Using PBE as implemented in CP2K, the Debye temperature and bulk modulus were computed for 17 crystals that contain lead. The table summarizes these values.

| crystal | structure | elastic Debye temperature (K) | bulk modulus (GPa) |
|---|---|---|---|
| LaSn2Pb | P4/mmm | 174.9 | 51.18 |
| PbS | NiAs type | 205.2 | 51.49 |
| Pb3SeS2 | P-3m1 | 218.1 | 51.03 |
| LaNi2PbS6 | Fm-3m | 192.2 | 87.53 |
| Pb6Te2Se3S | Cm | 138.9 | 24.86 |
| Pb4Se3S | Pm-3m | 204.8 | 47.83 |
| Pb2SeS | R-3m | 213.4 | 49.76 |
| SnPb3S4 | P4/mmm | 233.3 | 51.46 |
| La3PbC | Pm-3m | 248.7 | 60.37 |
| PbTe | rock salt | 178.7 | 38.60 |
| Pb6TeSe3S2 | Cm | 151.1 | 26.90 |
| Pb2SeS | Cm | 158.9 | 28.10 |
| LaPb3 | Cu3Au type | 144.8 | 46.90 |
| Cd2PbSe3 | P-3m1 | 213.6 | 55.73 |
| SnPbTe2 | P4/mmm | 195.3 | 39.60 |
| CdPb2Te2Se | P-3m1 | 166.5 | 43.82 |
| GePb | wurtzite | 170.0 | 37.04 |

The highest bulk modulus in the table belongs to LaNi2PbS6 (87.53 GPa), while Pb6Te2Se3S has the lowest (24.86 GPa). As a rule, though not without exceptions, the crystals whose bulk modulus is higher are also those whose Debye temperature is higher.

The comparison of LaNi2PbS6 with Pb3SeS2 runs against this pattern. Although LaNi2PbS6 has a higher bulk modulus (87.53 GPa versus 51.03 GPa), its Debye temperature of 192.2 K is lower than that of Pb3SeS2 (218.1 K). Another case that runs against the tendency involves LaPb3 and GePb. The bulk modulus is higher for LaPb3, at 46.90 GPa, than for GePb, at 37.04 GPa, whereas the Debye temperature is lower for LaPb3 (144.8 K) than for GePb (170.0 K). Averaged over the 4 crystals that contain lanthanum, the bulk modulus is 61.49 GPa. For the remaining crystals the mean is 42.02 GPa. The crystals LaSn2Pb and SnPb3S4 have nearly the same bulk modulus (51.18 GPa and 51.46 GPa), but clearly different values of Debye temperature (174.9 K and 233.3 K).